## Density and volume per atom for a set of crystals of three elements

For this exercise I calculated the density and volume per atom of 16 crystals of three elements with PET-OMat-S, running UPET, and collected the results in the table below. Unlike the other columns, the mean atomic mass needs no calculation beyond the formula.

\begin{tabular}{lrrr}
\hline
crystal & mean atomic mass (u) & density (g/cm³) & volume per atom (Å³) \\
\hline
TaAsP (C2/m) & 95.62 & 9.12 & 17.403 \\
Zn3Cd3P4 (P-43m) & 65.73 & 5.07 & 21.521 \\
KHgSb (P-6m2) & 120.48 & 5.42 & 36.891 \\
Ga4Te3S3 (Immm) & 75.79 & 5.52 & 22.791 \\
TiCrN2 (Imma) & 31.97 & 5.77 & 9.193 \\
MnZn4Se5 (R3m) & 71.13 & 4.91 & 24.055 \\
DyMn2Si2 (I4/mmm) & 65.71 & 7.00 & 15.596 \\
Nb3Al7Pt2 (Fmmm) & 71.48 & 7.34 & 16.164 \\
NiRuSi2 (Pmn2\_1) & 53.98 & 6.91 & 12.976 \\
Li2CO3 (P6\_3/m) & 12.31 & 2.20 & 9.301 \\
GaMo2C (R3m) & 68.41 & 8.50 & 13.371 \\
Si3Pb2C5 (P3m1) & 55.87 & 6.83 & 13.581 \\
Zn2SeS (Cm) & 60.45 & 4.59 & 21.889 \\
Mn2Fe2N (Cmmm) & 47.11 & 7.56 & 10.345 \\
Sr2LaIn (Heusler) & 107.24 & 4.65 & 38.262 \\
Si4GeC3 (P6\_3mc) & 27.63 & 3.58 & 12.819 \\
\hline
\end{tabular}

No crystal in the table has a volume per atom above that of Sr2LaIn (38.262 Å³) or below that of TiCrN2 (9.193 Å³). I see a tendency for mean atomic mass and volume per atom to go up together, with some exceptions.

Among the exceptions I count TaAsP and MnZn4Se5. Here the crystal with the higher mean atomic mass, TaAsP (95.62 u against 71.13 u), has the smaller volume per atom (17.403 Å³ against 24.055 Å³). I split the table into the 4 crystals that contain carbon and the remaining ones. Their mean volumes per atom are 12.268 Å³ and 20.590 Å³.